### Crystals that contain niobium: bulk modulus and density

Here we collect 11 crystals that contain niobium and list their bulk modulus and density. All values were calculated with PET-OMAD-S, using UPET 0.3.1.

```
crystal            bulk modulus (GPa)  density (g/cm³)
TaNbSe3 (Pm)                       86             8.69
TiNb2Ru3 (P4/mmm)                 230             9.91
TaNbSi2 (R-3m)                    160             8.26
NbCu3Se4 (I-42m)                   75             5.89
TaNbMo2As8 (Cm)                   137             8.60
NbMoB4 (Immm)                     273             7.26
NbAl2C3 (Immm)                    219             4.99
Nb4AsP3 (Fdd2)                    172             7.01
TaNbAl6 (Amm2)                    121             5.79
TaNbC2 (P4/mmm)                   290            11.26
Rb2NbVO6 (Fm-3m)                  177             5.62
```

Of all the crystals listed, TaNbC2 has the highest density (11.26 g/cm³) and NbAl2C3 the lowest (4.99 g/cm³). In this table there is no clear relation between bulk modulus and density. It helps to group the crystals. Those that contain tantalum, 5 in all, have a mean density of 8.52 g/cm³, while the others come to 6.78 g/cm³.